# Summary of effective electron mass and minimum direct gap across crystals that contain indium

I've put the effective electron mass and minimum direct gap of 11 crystals that contain indium into the table below. The figures come from PW91 calculations run in GPAW 26.7.0. These calculations start from structures relaxed earlier with PBEsol. I worked out the mean atomic mass from each formula, so it isn't a product of the calculations.

| crystal | structure | electron mass (mₑ) | minimum direct gap (eV) | mean atomic mass (u) |
|---|---|---|---|---|
| Al2GaInSbAs3 | Amm2 | 0.059 | 0.5 | 73 |
| GaIn3P4 | P-43m | 0.066 | 0.8 | 67 |
| In2CuAgCl8 | P-4 | 0.741 | 1.1 | 57 |
| In2O3 | P3_121 | 0.129 | 0.5 | 56 |
| AlGaIn2S6 | P-6m2 | 0.096 | 0.4 | 52 |
| AlIn2N3 | Imm2 | 0.098 | 0.6 | 50 |
| GaInO3 | R3c | 0.187 | 1.9 | 47 |
| ScInCu2O4 | P312 | 0.623 | 1.3 | 44 |
| AlGaInN3 | Cmc2_1 | 0.177 | 1.5 | 42 |
| AlGaIn2O6 | R3 | 0.226 | 2.3 | 42 |
| Sc2InN3 | P-3m1 | 0.532 | 2.1 | 41 |

On the whole, crystals with a larger minimum direct gap have a lower mean atomic mass, though not without exceptions. The trend breaks down for GaIn3P4 and AlGaIn2S6. Although GaIn3P4 has the larger minimum direct gap of the two (0.8 eV and 0.4 eV), its mean atomic mass is higher than that of AlGaIn2S6 (67 u and 52 u). AlGaIn2O6 has the largest minimum direct gap in the table, at 2.3 eV, and AlGaIn2S6 the smallest, at 0.4 eV.

Bear in mind that these calculations say nothing about whether every one of these crystals can be made. Some are known only as predictions.